# Band gap, volume per atom and Poisson's ratio of crystals that contain arsenic

For 9 crystals that contain arsenic, the table reports the band gap, volume per atom and Poisson's ratio, computed at the r2SCAN+D3(BJ) level in VASP 6.6.1. Mean atomic masses are included for reference. They follow from the formula of each crystal.

| crystal | band gap (eV) | volume per atom (Å³) | Poisson's ratio | mean atomic mass (u) |
|---|---|---|---|---|
| InAs (wurtzite) | 0.2 | 28.087 | 0.2928 | 94.9 |
| Al3GaSb2As2 (Amm2) | 0.8 | 25.642 | 0.2553 | 68.0 |
| In2SbAs (P-4m2) | 0.0 | 31.340 | 0.2963 | 106.6 |
| As2O3 (Fd-3m) | 4.5 | 16.232 | 0.1827 | 39.6 |
| In3SbAsP (Imm2) | 0.2 | 29.212 | 0.2943 | 95.4 |
| B2SbAs (P-4m2) | 0.9 | 15.675 | 0.1545 | 54.6 |
| AlGaIn2As4 (Pmm2) | 0.8 | 25.148 | 0.2721 | 78.3 |
| CdSnAs2 (P-4m2) | 0.0 | 27.895 | 0.3142 | 95.2 |
| As3P (R-3m) | 0.0 | 20.500 | 0.2177 | 63.9 |

Within the table, the Poisson's ratio is highest for CdSnAs2, at 0.3142, and lowest for B2SbAs, at 0.1545. In general, a higher Poisson's ratio is accompanied by a higher mean atomic mass, with some exceptions. As2O3 and B2SbAs run against the tendency: with a Poisson's ratio of 0.1827 against 0.1545, As2O3 has the higher Poisson's ratio, whereas its mean atomic mass, 39.6 u against 54.6 u, is lower.